**Calculated band gap, density and lattice parameter a of crystals of space group P-43m that contain phosphorus**

For 7 crystals of space group P-43m that contain phosphorus, the table gives the band gap, density and lattice parameter a as we calculate them with revTPSS, using VASP 6.6.1. We take the mean atomic mass from the formula, not from the calculations.

| crystal | mean atomic mass (u) | band gap (eV) | density (g/cm³) | a (Å) |
|---|---|---|---|---|
| In4Sb3P | 106.9 | 0.000 | 5.431 | 6.40 |
| BeBi3PS4 | 88.4 | 0.592 | 6.002 | 6.04 |
| In4PN3 | 66.5 | 0.000 | 6.103 | 5.25 |
| InB3P4 | 33.9 | 0.000 | 3.805 | 4.91 |
| GaB3P4 | 28.3 | 0.348 | 3.445 | 4.78 |
| In4As3P | 89.4 | 0.000 | 5.311 | 6.07 |
| Sc3BePS4 | 33.7 | 1.439 | 2.854 | 5.61 |

Of all entries, In4Sb3P shows the largest lattice parameter a (6.40 Å) and GaB3P4 the smallest lattice parameter a (4.78 Å). In most cases, a higher mean atomic mass goes with a larger lattice parameter a. The tendency does not hold for In4PN3 and Sc3BePS4. Although In4PN3 has the higher mean atomic mass of the two, 66.5 u against 33.7 u, its lattice parameter a of 5.25 Å is smaller than the 5.61 Å of Sc3BePS4.